# Table of band gap, formation energy and volume per atom for a set of crystals that contain sulfur

This report covers 9 crystals that contain sulfur. Their band gap, formation energy and volume per atom were obtained from LDA calculations carried out in Quantum ESPRESSO and are given in the following table. Unlike the other columns, the mean atomic mass was not calculated but derived from the formula.

| crystal | structure | band gap (eV) | mean atomic mass (u) | formation energy (eV/atom) | volume per atom (Å³) |
|---|---|---|---|---|---|
| Hg6SeS5 | P3m1 | 0.0 | 120.23 | −0.22 | 25.18 |
| Sn5Te2S3 | I4/mmm | 0.0 | 94.49 | −0.38 | 25.98 |
| PdS2 | Pbca | 0.0 | 56.85 | −0.43 | 17.58 |
| Pb3TeSeS | P3m1 | 0.2 | 143.37 | −0.49 | 28.12 |
| ZnS | R3m | 2.2 | 48.72 | −0.90 | 18.58 |
| MoS2 | P6_3/mmc | 0.7 | 53.36 | −1.10 | 16.95 |
| TaSN | P2_1/c | 0.0 | 75.67 | −1.22 | 12.92 |
| Na4SeSO8 | F222 | 3.8 | 23.64 | −1.86 | 12.56 |
| Sr2ZrHfS5O | Cm | 0.5 | 62.13 | −2.21 | 20.68 |

On the whole, band gap and mean atomic mass move in opposite directions across the table, although individual crystals depart from this. One departure from the trend concerns Pb3TeSeS and PdS2. With a band gap of 0.2 eV, Pb3TeSeS lies above PdS2 at 0.0 eV, but its mean atomic mass, 143.37 u, is higher than that of PdS2, 56.85 u.

Band gaps calculated with LDA are usually smaller than measured ones.